## Crystals of three elements and their calculated formation energy, bulk modulus, mean nearest-neighbour distance and minimum optical phonon frequency

The following table summarizes the formation energy, bulk modulus, mean nearest-neighbour distance and minimum optical phonon frequency calculated for 19 crystals of three elements, where every calculation used MACE-MPA-0 in MACE 0.3.16.

\begin{tabular}{lrrrrr}
\hline
crystal & structure & formation energy (eV/atom) & bulk modulus (GPa) & mean nearest-neighbour distance (Å) & min. optical phonon at Γ (cm⁻¹) \\
\hline
BAsO4 & I-4 & -1.845 & 46.51 & 1.5220 & 184 \\
MgBe3O4 & Pm & -2.744 & 172.99 & 1.6829 & 219 \\
TiSiO4 & Cmmm & -2.942 & 248.51 & 1.8300 & 175 \\
TaMnB4 & R3m & -0.514 & 270.61 & 1.9064 & 172 \\
Cu3AgO2 & R-3m & -0.437 & 71.71 & 1.9102 & 57 \\
Al4PN3 & Cm & -1.032 & 147.31 & 1.9725 & 154 \\
Na3Cu5O4 & Cm & -0.862 & 58.58 & 1.9726 & 50 \\
Hf2MoN3 & I4/mmm & -1.317 & 308.59 & 2.2033 & 41 \\
Th2ZrO6 & P-3m1 & -3.816 & 207.21 & 2.3110 & -73 \\
Mn2CoNi2 & I4mm & 0.005 & 186.79 & 2.3985 & 99 \\
CdZnS2 & R3m & -0.700 & 57.15 & 2.4100 & 56 \\
FeNi2Pt2 & R-3m & -0.049 & 216.20 & 2.5578 & 45 \\
Ni2Pd2Rh3 & R3m & 0.050 & 210.90 & 2.6350 & 55 \\
MnCoSn2 & P6/mmm & -0.085 & 99.00 & 2.6374 & 68 \\
Sc2AsSe & R-3m & -1.541 & 71.53 & 2.7181 & 136 \\
ZrCu2Au & Heusler & -0.265 & 137.40 & 2.7383 & 103 \\
HoOs2Sn2 & I4/mmm & 0.034 & 139.20 & 2.7677 & 31 \\
HgPd2Pt & C2/m & -0.048 & 152.86 & 2.8156 & 74 \\
Er2ZnSi & P4/mmm & -0.455 & 76.68 & 3.0268 & 57 \\
\hline
\end{tabular}

The highest bulk modulus in the table is found for Hf2MoN3, at 308.59 GPa, and the lowest for BAsO4, at 46.51 GPa. The mean nearest-neighbour distance does not follow the bulk modulus in any evident way across this set. A mean bulk modulus of 89.23 GPa is found for the 3 crystals that contain copper, against 163.25 GPa for the remaining crystals. With bulk moduli of 71.71 GPa and 71.53 GPa, Cu3AgO2 and Sc2AsSe are nearly alike in this respect, whereas their mean nearest-neighbour distances, 1.9102 Å and 2.7181 Å, are clearly not.

Following common practice, imaginary phonon frequencies appear in the table with a negative sign. A structure with such a mode is not stable in the form in which it was computed.